# Computed substitution energy and change in volume per atom in phosphorus-doped crystals

For 10 phosphorus-doped crystals I calculated the substitution energy and change in volume per atom with SevenNet-0, using SevenNet, and the following table sets out the results.

```json
[
  {"crystal": "ZrHfGe2O8", "crystal structure": "I-4", "defect": "P-doped, cell of 24 atoms", "substitution energy (eV)": 6.5, "change in volume (%)": 9.1},
  {"crystal": "MgO", "crystal structure": "rock salt", "defect": "P-doped, cell of 32 atoms", "substitution energy (eV)": 8.2, "change in volume (%)": 6.6},
  {"crystal": "Mg2ZnO3", "crystal structure": "I4/mmm", "defect": "P-doped, cell of 30 atoms", "substitution energy (eV)": 5.2, "change in volume (%)": 4.3},
  {"crystal": "Zn3CdO4", "crystal structure": "P3m1", "defect": "P-doped, cell of 32 atoms", "substitution energy (eV)": 3.8, "change in volume (%)": 3.5},
  {"crystal": "CdO", "crystal structure": "rock salt", "defect": "P-doped, cell of 32 atoms", "substitution energy (eV)": 3.1, "change in volume (%)": 3.1},
  {"crystal": "Zr2CS", "crystal structure": "P6_3/mmc", "defect": "P-doped, cell of 32 atoms", "substitution energy (eV)": -0.3, "change in volume (%)": 2.8},
  {"crystal": "Al4C3", "crystal structure": "R-3m", "defect": "P-doped, +1.5% biaxial strain in the (0001) plane, cell of 28 atoms", "substitution energy (eV)": -0.1, "change in volume (%)": 2.3},
  {"crystal": "ZnSiO3", "crystal structure": "Imm2", "defect": "P-doped, cell of 50 atoms", "substitution energy (eV)": 4.7, "change in volume (%)": 2.1},
  {"crystal": "Si9Ge7", "crystal structure": "P3m1", "defect": "P-doped, cell of 48 atoms", "substitution energy (eV)": -0.2, "change in volume (%)": -0.3},
  {"crystal": "TaAs", "crystal structure": "I4_1md", "defect": "P-doped, cell of 36 atoms", "substitution energy (eV)": -0.8, "change in volume (%)": -0.5}
]
```

The change in volume per atom ranges from -0.5 % for P-doped TaAs up to 9.1 % for P-doped ZrHfGe2O8. On the whole, crystals with a larger change in volume per atom also have a higher substitution energy, though the rule is not strict.

I would point to P-doped CdO and P-doped ZnSiO3 as a case that goes against this. Although P-doped CdO has the larger change in volume per atom (3.1 %, compared with 2.1 %), its substitution energy (3.1 eV) is lower than that of P-doped ZnSiO3 (4.7 eV). If I average the change in volume per atom over the 6 crystals that contain oxygen, I get 4.8 %. For the rest the mean is 1.1 %.

I treat all defects as neutral, with energies referred to atoms exchanged with the pure elements.